Below are the volume per atom, formation energy and density for 10 crystals of space group Cm, calculated with PBE+D3(BJ) as implemented in VASP 6.6.1. Unlike the other columns, the mean atomic mass is simply worked out from the formula.

| crystal | volume per atom (Å³) | formation energy (eV/atom) | mean atomic mass (u) | density (g/cm³) |
|---|---|---|---|---|
| Cd2AsPTe6 | 30.49 | −0.005 | 109.6 | 5.97 |
| InSbTeSe2 | 27.20 | −0.310 | 104.4 | 6.37 |
| Hf5Te2Se2S6 | 23.97 | −1.433 | 99.9 | 6.92 |
| NbW3Se5S3 | 19.24 | −0.757 | 94.6 | 8.17 |
| NbFeSe4 | 19.58 | −0.575 | 77.4 | 6.57 |
| HfSn2SeS5 | 22.90 | −0.845 | 72.8 | 5.28 |
| Nb3MoSe3S5 | 19.27 | −0.990 | 64.3 | 5.54 |
| HfNbSn2S8 | 21.71 | −0.901 | 63.8 | 4.88 |
| TaNbS2O2 | 15.86 | −1.722 | 61.7 | 6.46 |
| AsP3 | 18.71 | 0.043 | 42.0 | 3.72 |

Crystals with a higher mean atomic mass tend to have a larger volume per atom as well, though the trend is not strict. One pair that goes against the trend is NbW3Se5S3 and HfNbSn2S8. The mean atomic mass is 94.6 u for NbW3Se5S3 and 63.8 u for HfNbSn2S8, while the volume per atom is 19.24 Å³ and 21.71 Å³, so the volume per atom of NbW3Se5S3 is smaller despite its higher mean atomic mass. Cd2AsPTe6 has the largest volume per atom in the table at 30.49 Å³, while TaNbS2O2 has the smallest at 15.86 Å³. The mean volume per atom is 27.22 Å³ over the 3 crystals that contain tellurium and 19.61 Å³ over the others.